### Calculated formation energy, maximum zone-centre phonon frequency without LO shift, density and minimum optical phonon frequency for crystals that contain carbon

Below are the formation energy, maximum zone-centre phonon frequency without LO shift, density and minimum optical phonon frequency of 14 crystals that contain carbon. Every value was computed with PBEsol using the unnamed plane-wave code.

| crystal | formation energy (eV/atom) | max. phonon at Γ, no LO shift (cm⁻¹) | density (g/cm³) | min. optical phonon at Γ (cm⁻¹) |
|---|---|---|---|---|
| Al2W4CN (P-3m1) | −0.0411 | 743.7 | 13.22 | 30.4 |
| Mn3In2Re3C2 (Pmmm) | 0.1968 | 832.5 | 12.42 | 70.4 |
| TiWC (I-4m2) | −0.4238 | 812.9 | 10.68 | 120.5 |
| Hf2CO (R3m) | −1.3774 | 634.8 | 10.68 | 75.1 |
| Tl2BC2 (I4/mmm) | 1.1800 | 1429.2 | 9.86 | 55.8 |
| TaBC2 (P6_3mc) | 0.5319 | 857.7 | 8.70 | −85.3 |
| Mo6C5 (C2/m) | −0.0388 | 767.9 | 8.69 | 110.6 |
| Zr3HfAl2C2 (P3m1) | −0.7188 | 593.5 | 6.54 | 63.2 |
| V2GaC (R-3m) | −0.5296 | 731.6 | 6.51 | 131.2 |
| NbV3C4 (Pm-3m) | −0.4901 | 736.1 | 6.49 | 214.5 |
| ZrV3C4 (Pm-3m) | −0.4502 | 803.5 | 6.20 | 175.7 |
| Ti3GeC2 (P6_3/mmc) | −0.9484 | 679.4 | 5.54 | 85.9 |
| Ti2BC (P2_1/m) | −0.8245 | 767.7 | 4.78 | 212.6 |
| InBiC3N6 (R3c) | 0.1172 | 2194.7 | 4.25 | 50.6 |

- A higher formation energy tends to go with a higher maximum zone-centre phonon frequency without LO shift, although not in every case.
- This does not hold for Al2W4CN and ZrV3C4. The formation energy of Al2W4CN is higher (−0.0411 eV/atom against −0.4502 eV/atom), but its maximum zone-centre phonon frequency without LO shift of 743.7 cm⁻¹ is lower than the 803.5 cm⁻¹ of ZrV3C4.
- The formation energy ranges from −1.3774 eV/atom for Hf2CO up to 1.1800 eV/atom for Tl2BC2.
- Taking only the 3 crystals that contain boron, the mean formation energy is 0.2958 eV/atom. For the others it is −0.4277 eV/atom.

Imaginary phonon frequencies are listed as negative numbers here. Where one appears, the structure is not stable in this form. These results say nothing about whether every crystal here can actually be made. Some are known only from calculations.